## Computed density, volume per atom and formation energy of crystals that contain copper

The table lists the density, volume per atom and formation energy of 10 crystals that contain copper, calculated with SevenNet-0 in SevenNet 0.13.0.

```
crystal    structure  density (g/cm³)  volume per atom (Å³)  formation energy (eV/atom)
Cu6I3Br2F       P31m            5.474                 23.78                     -0.3550
InNiCuSb          Pm            8.484                 17.56                     -0.0823
InCuF4          Cmmm            4.800                 14.67                     -1.9330
TiCu2Ag        F-43m            8.011                 14.66                      0.0460
CuPbOF        P4/nmm            8.795                 14.43                     -1.0532
InCu4Au        F-43m           10.872                 14.41                     -0.0025
GaCu3N         Pm-3m            7.508                 12.14                      0.2187
CuSO4           Cmcm            3.791                 11.65                     -1.0656
Li3CuF6          R-3            3.101                 10.62                     -2.3057
MgAl4CuO8      F-43m            3.941                  9.74                     -2.6686
```

The density and the formation energy mostly increase together across the table. One exception is CuPbOF compared with GaCu3N. Its density is higher (8.795 g/cm³ against 7.508 g/cm³), while its formation energy is lower (-1.0532 eV/atom against 0.2187 eV/atom). GaCu3N tops the table in formation energy with 0.2187 eV/atom. MgAl4CuO8 sits at the bottom with -2.6686 eV/atom.